## Values of maximum shift of a host atom and outward shift of the neighbours for point defects in crystals that contain magnesium

The following table covers 9 point defects in crystals that contain magnesium. It shows their calculated maximum shift of a host atom and outward shift of the neighbours, obtained with PBEsol in Quantum ESPRESSO 7.5.

\begin{tabular}{lrrrr}
\hline
crystal & crystal structure & defect & max. shift of a host atom (Å) & mean outward shift of neighbours (Å) \\
\hline
MgZn4CdO6 & P3m1 & Zn vacancy (site 1 of 4), cell of 35 atoms & 0.42 & 0.37 \\
Mg2CdO3 & I4/mmm & Cd vacancy, cell of 29 atoms & 0.09 & 0.07 \\
MgCdAg2 & Heusler & Cd-on-Ag antisite, cell of 32 atoms & 0.07 & 0.05 \\
Mg3Sn & Cu3Au type & Sn-on-Mg antisite, cell of 32 atoms & 0.09 & 0.03 \\
MgTiAlInN4 & P3m1 & Mg vacancy, cell of 31 atoms & 0.10 & 0.03 \\
MgMnTe2 & P3m1 & Mn-on-Mg antisite (site 3 of 3), cell of 36 atoms & 0.08 & -0.07 \\
MgZn3O4 & P3m1 & O vacancy (site 2 of 4), cell of 31 atoms & 0.16 & -0.10 \\
Ca2MgCdI2N2 & Cmm2 & Mg-on-Ca antisite, cell of 32 atoms & 0.15 & -0.15 \\
MgZn2Cd3O6 & P3m1 & Zn-on-Cd antisite (site 3 of 3), cell of 48 atoms & 0.28 & -0.18 \\
\hline
\end{tabular}

For the outward shift of the neighbours, the two ends of the range are the Zn vacancy in MgZn4CdO6 and the Zn-on-Cd antisite in MgZn2Cd3O6. The Zn vacancy in MgZn4CdO6 sits at the top with 0.37 Å, and the Zn-on-Cd antisite in MgZn2Cd3O6 sits at the bottom with −0.18 Å. The maximum shift of a host atom and the outward shift of the neighbours show no clear relation in this table.